The table lists band gap and mean nearest-neighbour distance for 9 crystals of space group Pnma. We compute every value with r2SCAN, running the unnamed code.

\begin{tabular}{lrr}
\hline
crystal & band gap (eV) & mean nearest-neighbour distance (Å) \\
\hline
CaCo2O4 & 1.3 & 1.9670 \\
CrHO2 & 2.1 & 1.3897 \\
MoAs & 0.0 & 2.5376 \\
Ni3Sn2 & 0.0 & 2.5166 \\
CrP & 0.0 & 2.2932 \\
LaRhO3 & 0.8 & 2.1206 \\
SrSnS3 & 1.1 & 2.6363 \\
BaCaPb4 & 0.0 & 3.2201 \\
Sc2O3 & 2.9 & 2.0926 \\
\hline
\end{tabular}

The 4 crystals that contain oxygen have a mean band gap of 1.8 eV, and the others have one of 0.2 eV. The table shows a clear tendency. Crystals whose band gap is larger mostly have a mean nearest-neighbour distance that is smaller. Not every pair follows it. SrSnS3 has a band gap of 1.1 eV and CrP one of 0.0 eV, but the mean nearest-neighbour distance of SrSnS3 is 2.6363 Å, which is larger than the 2.2932 Å of CrP.